**Table of Fermi velocity and density of states near the Fermi level across crystals of two elements**

For 17 crystals of two elements we calculated the Fermi velocity and density of states near the Fermi level with r2SCAN, using VASP 6.6.1. The results are collected in the table below. Keep in mind that the geometries come from an earlier relaxation with PBEsol. Do not count the mean atomic mass among the computed results. It is fixed by the formula.

\begin{tabular}{lrrr}
\hline
crystal & mean Fermi velocity (×10⁵ m/s) & DOS within 0.2 eV of the Fermi level (states/eV per atom) & mean atomic mass (u) \\
\hline
CoB (Cmcm) & 3.367 & 0.318 & 35 \\
MnAl (P4/mmm) & 5.040 & 0.477 & 41 \\
TiCu (P4/nmm) & 3.965 & 0.559 & 56 \\
CoCu (WC type) & 5.274 & 0.530 & 61 \\
Ti2Pd (I4/mmm) & 4.670 & 0.560 & 67 \\
AlSb (P4/mmm) & 13.694 & 0.505 & 74 \\
CoRu2 (CdI2 type) & 4.395 & 1.190 & 87 \\
Ni3Ir (Pmm2) & 2.275 & 1.352 & 92 \\
Cu3Pt (P4/mmm) & 8.594 & 0.313 & 96 \\
RhRu (P-3m1) & 4.804 & 0.966 & 102 \\
Ag3Ru (Cmmm) & 6.445 & 0.539 & 106 \\
CuPt (CsCl type) & 3.325 & 0.986 & 129 \\
AlW2 (Fmmm) & 5.937 & 0.493 & 132 \\
CrAu3 (Cu3Au type) & 6.446 & 0.322 & 161 \\
LaAu (Cmcm) & 4.909 & 0.637 & 168 \\
Hf3Ta (Pmm2) & 3.257 & 0.996 & 179 \\
LuAu (CsCl type) & 7.897 & 0.454 & 186 \\
\hline
\end{tabular}

In most rows, a higher Fermi velocity is paired with a lower density of states near the Fermi level. Treat this as a tendency, not a rule. When Ag3Ru and CoB are compared, the tendency is reversed: Ag3Ru has the higher Fermi velocity, 6.445 ×10⁵ m/s against 3.367 ×10⁵ m/s, yet its density of states near the Fermi level is higher, 0.539 states/eV per atom against 0.318 states/eV per atom.